Calculated electron affinity, minimum direct gap and ionisation energy of films that contain tin

The table covers 11 films that contain tin. Each row gives electron affinity, minimum direct gap and ionisation energy as calculated with PBE+D3(BJ), using VASP. The structures come from an earlier relaxation with PBEsol, not with the method used here.

\begin{tabular}{lrrrrr}
\hline
crystal & crystal structure & film & electron affinity (eV) & minimum direct gap (eV) & ionisation energy (eV) \\
\hline
GeSnO4(001) & P2\_1/c & 7.4 Å & 6.417 & 1.0 & 7.35 \\
SnO2(0001) & P3\_221 & 10.4 Å & 5.519 & 1.8 & 7.30 \\
Sn2SeS3(110) & Imm2 & 10.5 Å & 5.122 & 0.7 & 5.83 \\
Cd2SnO4(010) & Pbam & 5.0 Å & 4.684 & 0.9 & 5.63 \\
MgSnO3(0001) & R-3 & 4.7 Å & 2.456 & 3.3 & 5.58 \\
Si3SnC4(11-20) & P3m1 & 8.0 Å & 4.463 & 0.6 & 5.02 \\
MgSnN2(11-20) & R3m & 5.1 Å & 4.738 & 0.3 & 4.89 \\
ZnSnSbAs(11-20) & R3m & 10.6 Å & 4.428 & 0.4 & 4.80 \\
SiGeSn(001) & C2/m & 10.6 Å, H-capped & 3.833 & 0.9 & 4.67 \\
GeSn(110) & zinc blende & 8.6 Å, H-capped & 3.740 & 0.8 & 4.48 \\
Li2SnN2(11-20) & P-3m1 & 4.9 Å & 3.729 & 0.5 & 4.25 \\
\hline
\end{tabular}

As a rule, though not a strict one, a crystal with a larger electron affinity also has a higher ionisation energy. Compare ZnSnSbAs(11-20) with MgSnO3(0001). The electron affinity is 4.428 eV for ZnSnSbAs(11-20) and 2.456 eV for MgSnO3(0001). The ionisation energy is 4.80 eV and 5.58 eV. So ZnSnSbAs(11-20) has the larger electron affinity and yet the lower ionisation energy.